**Crystals that contain lithium: band gap and mean nearest-neighbour distance**

Calculations with r2SCAN in VASP 6.6.1 provide the band gap and mean nearest-neighbour distance of 14 crystals that contain lithium, which are given in the table below.

\begin{tabular}{lrrr}
\hline
crystal & structure & band gap (eV) & mean nearest-neighbour distance (Å) \\
\hline
LiGa2Pd & Pm-3m & 0.00 & 2.66 \\
LiMoC2 & R-3m & 0.00 & 2.15 \\
Li2AuSn & F-43m & 0.00 & 2.81 \\
Li2MgSb & P6\_3/mmc & 0.00 & 2.77 \\
Li2Sn & antifluorite & 0.00 & 2.83 \\
Li2AgSbBr6 & Fm-3m & 1.01 & 2.99 \\
RbLiSO & P3m1 & 1.06 & 2.12 \\
Li2HgSiTe4 & I-42m & 1.16 & 2.62 \\
LiInS2 & R-3m & 2.16 & 2.64 \\
Li4TeSeO8 & Amm2 & 3.29 & 1.80 \\
LiBiF6 & R-3 & 3.32 & 2.01 \\
Li3VO4 & Pnma & 4.31 & 1.80 \\
NaLi3C2O6 & C2/m & 5.05 & 1.55 \\
CsLiWO4 & I-4 & 5.31 & 2.00 \\
\hline
\end{tabular}

The mean nearest-neighbour distance and the band gap tend to move in opposite directions: where the mean nearest-neighbour distance is larger, the band gap is usually smaller. Li2AgSbBr6 and LiGa2Pd form an exception: with mean nearest-neighbour distance values of 2.99 Å and 2.66 Å, the band gap of Li2AgSbBr6 (1.01 eV) is larger than that of LiGa2Pd (0.00 eV). Comparing LiInS2 with LiMoC2 yields one more exception: the mean nearest-neighbour distance is larger for LiInS2 (2.64 Å) than for LiMoC2 (2.15 Å), but the band gap of LiInS2 (2.16 eV) is larger than that of LiMoC2 (0.00 eV). With mean nearest-neighbour distance values of 2.66 Å and 2.64 Å, LiGa2Pd and LiInS2 are close in this respect. Their band gaps, 0.00 eV and 2.16 eV, are not.